## Mean nearest-neighbour distance and Young's modulus in a set of crystals that contain cadmium

For this report, the mean nearest-neighbour distance and Young's modulus of 10 crystals that contain cadmium were calculated with PET-MAD-S 1.6 using UPET 0.3.1, and the results are collected in the following table.

\begin{tabular}{lrrr}
\hline
crystal & structure & mean nearest-neighbour distance (Å) & Young's modulus (GPa) \\
\hline
CdSnBi2 & I-42d & 2.91 & 38.17 \\
ZnCd2Se3 & I-4m2 & 2.56 & 52.46 \\
MgCd5Se3S3 & P3m1 & 2.56 & 43.39 \\
MgZn3Cd2Hg2Se8 & Cm & 2.52 & 52.00 \\
Cd2BiAsS6 & P-31c & 2.51 & 43.06 \\
Li2CdSiSe4 & I-4 & 2.40 & 41.26 \\
Cd2Cu4Si2TeSe7 & Cm & 2.39 & 50.63 \\
CdZnS2 & R3m & 2.38 & 58.73 \\
ZrCdN2 & R-3m & 2.29 & 210.44 \\
Li2CdSiS4 & I-42m & 2.26 & 52.53 \\
\hline
\end{tabular}

There is a tendency in the table for a higher Young's modulus to go together with a smaller mean nearest-neighbour distance, even if not every crystal fits it. ZnCd2Se3 does not follow this trend, however: its Young's modulus is higher than that of Li2CdSiSe4 (52.46 GPa against 41.26 GPa), yet its mean nearest-neighbour distance, 2.56 Å, is larger than the 2.40 Å of Li2CdSiSe4. At 2.91 Å, the mean nearest-neighbour distance of CdSnBi2 is the largest in the table, whereas Li2CdSiS4 has the smallest mean nearest-neighbour distance, with 2.26 Å.